# Computed mean nearest-neighbour distance and surface energy of films with (11-20) faces that contain antimony

The values of mean nearest-neighbour distance and surface energy shown here for 7 films with (11-20) faces that contain antimony come from PET-MAD-S 1.6 calculations carried out in UPET.

| crystal | crystal structure | film | mean nearest-neighbour distance (Å) | surface energy (J/m²) |
|---|---|---|---|---|
| Ga2SbAs(11-20) | R3m | 10.4 Å | 2.4943 | 0.566 |
| AlSb(11-20) | wurtzite | 6.5 Å | 2.6384 | 0.615 |
| PtSb2(11-20) | P-3m1 | 3.9 Å | 2.6054 | 0.680 |
| In5Sb2As2P(11-20) | R3m | 8.9 Å | 2.6525 | 0.492 |
| In2SbP(11-20) | P3m1 | 6.7 Å | 2.6034 | 0.474 |
| Y2CoAgSb2(11-20) | R3m | 9.1 Å | 2.6839 | 1.113 |
| CaZnCdSb2(11-20) | P3m1 | 4.5 Å | 2.7936 | 0.519 |

The surface energy is highest for Y2CoAgSb2(11-20) and lowest for In2SbP(11-20), at 1.113 J/m² and 0.474 J/m² respectively. Set against each other, the surface energy and the mean nearest-neighbour distance of these crystals show no clear connection.